## Data on crystals of space group I4_1/amd: band gaps

The band gaps of the 12 crystals of space group I4_1/amd in the following table are calculated values, obtained with PBEsol as implemented in FLEUR. The crystal structures used here had been relaxed beforehand with r2SCAN. The mean atomic mass is fixed by the formula of each crystal and is therefore not a calculated quantity.

| crystal | band gap (eV) | mean atomic mass (u) |
|---|---|---|
| LiAlO2 | 6.129 | 16.5 |
| LiGaO2 | 3.359 | 27.2 |
| LiInO2 | 1.900 | 38.4 |
| Al2Cu | 0.000 | 39.2 |
| HfSiO4 | 5.325 | 45.1 |
| LiInS2 | 0.942 | 46.5 |
| SnO2 | 1.557 | 50.2 |
| ZnCdO2 | 0.000 | 52.4 |
| WB | 0.000 | 97.3 |
| AuCl | 1.635 | 116.2 |
| Sb | 0.000 | 121.8 |
| TaMo | 0.000 | 138.4 |

There is a general tendency for the mean atomic mass to be lower in crystals whose band gap is larger. AuCl and Al2Cu go against this: AuCl has the larger band gap of the two (1.635 eV against 0.000 eV), yet its mean atomic mass is higher (116.2 u against 39.2 u). For the 6 crystals that contain oxygen, the mean band gap comes to 3.045 eV, and for the others to 0.429 eV.